# Table of elastic constant C44 and Debye temperature for crystals with the zinc-blende structure

This entry collects elastic constant C44 and Debye temperature of 8 crystals with the zinc-blende structure, each obtained with PET-OMAD-S in UPET.

```
crystal  C44 (GPa)  elastic Debye temperature (K)
SnC         106.11                          449.9
SiC         223.51                         1101.3
CdS          24.63                          213.1
SiSn         38.95                          285.6
GeC         178.35                          703.6
InP          42.64                          290.9
AlSb         37.71                          282.5
BeTe         48.42                          321.3
```

The elastic constants C44 span 24.63 GPa (CdS) to 223.51 GPa (SiC). The order by Debye temperature and the order by elastic constant C44 agree without exception. For the 3 crystals that contain carbon, the mean elastic constant C44 comes to 169.32 GPa, while the other crystals give 38.47 GPa. In SiC 223.51 GPa, GeC 178.35 GPa, SnC 106.11 GPa, one element moves down its group and the elastic constant C44 falls throughout.